For 10 crystals of four elements, longitudinal speed of sound and elastic constant C33 were computed using SevenNet-0 in SevenNet, and the results are collected below. The column for mean atomic mass is taken from the formula of each crystal.

| crystal | structure | longitudinal speed of sound (km/s) | C33 (GPa) | mean atomic mass (u) |
|---|---|---|---|---|
| Sn4PbTe4Se | I4/mmm | 3.146 | 102.2 | 127.14 |
| SnPb4Se3S2 | R-3m | 3.155 | 59.7 | 124.85 |
| Zn2Hg2SeS3 | P3m1 | 3.477 | 96.1 | 88.39 |
| Ti2CoRuSb2 | R3m | 4.612 | 149.3 | 83.21 |
| Ca2ZnCl2O2 | I4/mmm | 5.468 | 59.9 | 35.49 |
| Hf2Nb2CrN5 | R3m | 5.562 | 283.2 | 66.48 |
| NbAlCoIr | P4mm | 5.579 | 331.0 | 92.76 |
| Al5GaAs2N4 | P31m | 6.050 | 138.9 | 34.21 |
| Ti3SnPb2O9 | P-3m1 | 6.210 | 283.2 | 54.71 |
| Sr2ZrNbO6 | P4/mmm | 6.898 | 303.8 | 45.54 |

The longitudinal speed of sound ranges from 3.146 km/s for Sn4PbTe4Se to 6.898 km/s for Sr2ZrNbO6. A higher longitudinal speed of sound tends to come with a lower mean atomic mass in this set. NbAlCoIr and Ti2CoRuSb2 go against this: NbAlCoIr has the higher longitudinal speed of sound (5.579 km/s against 4.612 km/s), yet its mean atomic mass is higher, 92.76 u against 83.21 u. Mean longitudinal speed of sound: 3.259 km/s for the 3 crystals that contain selenium, 5.768 km/s for all others.

Caution: being calculated does not mean a crystal can be made. Some in this list exist only on paper.